**Data brief: electron–phonon coupling constant, lattice parameter c and Drude plasma energy of crystals of the WC type**

Calculated values of electron–phonon coupling constant, lattice parameter c and Drude plasma energy are given for 12 crystals of the WC type. The calculations used PBEsol in the unnamed plane-wave code.

\begin{tabular}{lrrr}
\hline
crystal & electron–phonon coupling λ & c (Å) & Drude plasma energy (eV) \\
\hline
WC & 0.16 & 2.8273 & 3.31 \\
WGe & 0.17 & 3.5845 & 3.60 \\
CuPt & 0.18 & 4.2704 & 6.93 \\
LiPt & 0.19 & 4.2156 & 6.86 \\
WSi & 0.21 & 3.5064 & 3.85 \\
AlCu & 0.25 & 4.0333 & 6.20 \\
LiAg & 0.30 & 4.4103 & 7.54 \\
RhRu & 0.47 & 4.2829 & 7.64 \\
GaAg & 0.51 & 4.3498 & 7.69 \\
CuRu & 0.65 & 4.2975 & 7.31 \\
PtIr & 0.67 & 4.4938 & 7.18 \\
TiAl & 1.19 & 4.6152 & 4.70 \\
\hline
\end{tabular}

Where the lattice parameter c is larger, the electron–phonon coupling constant is mostly larger too. For CuPt and WSi the order is different: CuPt has the larger lattice parameter c (4.2704 Å versus 3.5064 Å), while its electron–phonon coupling constant (0.18) is smaller than that of WSi (0.21). A further exception is LiAg against CuRu. LiAg has the larger lattice parameter c (4.4103 Å against 4.2975 Å), yet its electron–phonon coupling constant, at 0.30, is smaller than the 0.65 of CuRu. Averaged over the 3 crystals that contain tungsten, the electron–phonon coupling constant is 0.18. The remaining crystals average 0.49. Of all the entries, TiAl has the largest electron–phonon coupling constant, at 1.19. The smallest electron–phonon coupling constant, 0.16, is found for WC. The electron–phonon coupling constant shows no steady trend down the group: WC 0.16, WSi 0.21, WGe 0.17.